Crystals that contain antimony compared by minimum direct gaps

For 10 crystals that contain antimony, the minimum direct gaps below were calculated with evGW@r2SCAN in VASP 6.6.1. All calculations use structures relaxed earlier with r2SCAN. The column for mean atomic mass is derived from the formula alone.

| crystal | structure | mean atomic mass (u) | minimum direct gap (eV) |
|---|---|---|---|
| Ga3InSb4 | P-43m | 101.38 | 0.579 |
| AlIn6Sb7 | R3 | 112.02 | 0.372 |
| Al3SbAs2 | I-4m2 | 58.76 | 2.289 |
| GaIn4Sb2P3 | Imm2 | 86.54 | 0.600 |
| Al6SbAsP4 | C222 | 40.21 | 2.062 |
| In6BSb7 | R3 | 110.86 | 0.274 |
| Al6Sb3As2P | Cm | 59.00 | 1.533 |
| In6SbAsP4 | C222 | 84.12 | 0.704 |
| GaSbO4 | C2/m | 42.58 | 4.579 |
| Ga6SbAsP4 | C222 | 61.58 | 1.696 |

The minimum direct gap ranges from 0.274 eV for In6BSb7 to 4.579 eV for GaSbO4. Minimum direct gap and mean atomic mass mostly move in opposite directions here. AlIn6Sb7 runs against this: its minimum direct gap is larger than that of In6BSb7 (0.372 eV against 0.274 eV), but its mean atomic mass is higher (112.02 u against 110.86 u).